For this exercise I calculated the density and volume per atom of 7 crystals that contain zinc with SevenNet-0, running SevenNet, and collected the results in the table below. Only the mean atomic mass is not a calculated result here. The formula determines it.

```
crystal     structure  density (g/cm³)  volume per atom (Å³)  mean atomic mass (u)
LiZnPO4          Pnma             3.77                10.530                  23.9
Zn3TeS2         I-4m2             4.64                23.142                  64.6
ZnSiO3           C2/m             4.80                 9.789                  28.3
ZnCdSeS            Pm             4.83                24.806                  72.2
La2ZnNiS6         R-3             4.95                19.925                  59.4
Zn2BeHgTe4         C2             6.03                29.265                 106.3
CaZn2Cu3         Cmmm             6.20                16.145                  60.2
```

I see a tendency for mean atomic mass and volume per atom to go up together, with some exceptions. Not every pair fits. The volume per atom of ZnSiO3 is smaller than that of LiZnPO4 (9.789 Å³ against 10.530 Å³), although the mean atomic mass of ZnSiO3 is higher (28.3 u against 23.9 u). A mean volume per atom of 22.624 Å³ holds for the 3 crystals that contain sulfur, and one of 16.432 Å³ for all others.